Crystals of space group Cmcm: effective hole mass, band gap and formation energy

Below are calculated effective hole mass, band gap and formation energy for 8 crystals of space group Cmcm. Method: PBEsol, program: GPAW 26.7.0. The mean atomic mass is simply taken from each formula and isn't part of the calculated results.

```
crystal,mean atomic mass (u),hole mass (mₑ),band gap (eV),formation energy (eV/atom)
Y3NbO7,43,2.1,2.86,-3.4307
RbY2CuS4,57,0.6,0.90,-1.7312
Y2TlCuS4,72,0.7,0.72,-1.5093
Na2CrO4,23,3.4,2.76,-1.9429
Li9Sb2As,32,0.4,0.46,-0.6509
Na2CuP,35,0.6,0.57,-0.3541
LaY2NbO7,47,1.9,3.01,-3.4377
MgSeO4,28,2.0,3.05,-1.4636
```

Of all the crystals here, Li9Sb2As has the smallest effective hole mass, 0.4 mₑ, and Na2CrO4 the largest, 3.4 mₑ. Crystals with a larger effective hole mass mostly have a larger band gap as well, though not in every case. Na2CrO4 and LaY2NbO7 go against this. Na2CrO4 has the larger effective hole mass of the two (3.4 mₑ against 1.9 mₑ), yet its band gap is smaller: 2.76 eV against 3.01 eV. For the 4 crystals that contain oxygen, the effective hole mass averages 2.4 mₑ. The others average 0.6 mₑ.